This exercise uses calculated data for 9 crystals that contain tellurium. The table gives volume per atom and formation energy, obtained with PBEsol in Quantum ESPRESSO 7.5. The calculations do not produce the mean atomic mass. That value is fixed by the composition of each crystal.

| crystal | structure | volume per atom (Å³) | mean atomic mass (u) | formation energy (eV/atom) |
|---|---|---|---|---|
| AgAuHg2Te2I2 | Pmc2_1 | 32.56 | 151.9 | −0.188 |
| Cs3AuTe | P6_3/mmc | 60.14 | 144.7 | −0.421 |
| CdHg3Te2S2 | Cmm2 | 29.75 | 129.2 | −0.203 |
| InTe | rock salt | 29.07 | 121.2 | −0.297 |
| ZnTe | rock salt | 22.55 | 96.5 | −0.161 |
| Zn5Te3Se2 | R3m | 25.65 | 86.8 | −0.474 |
| Ge5Te2Se2S | Cm | 23.10 | 80.8 | −0.180 |
| Zn4TeSe3 | Cm | 23.66 | 78.3 | −0.572 |
| Li2TeH2O | Pm | 13.04 | 26.6 | −0.946 |

Look at the column for the volume per atom. Its largest entry, 60.14 Å³, is that of Cs3AuTe. Its smallest entry, 13.04 Å³, is that of Li2TeH2O. Compare any two crystals in the table. In most cases, the one with the higher mean atomic mass also has the larger volume per atom. ZnTe and Zn4TeSe3 run against this tendency. Although ZnTe has the higher mean atomic mass (96.5 u, compared with 78.3 u for Zn4TeSe3), its volume per atom of 22.55 Å³ is smaller than the 23.66 Å³ of Zn4TeSe3.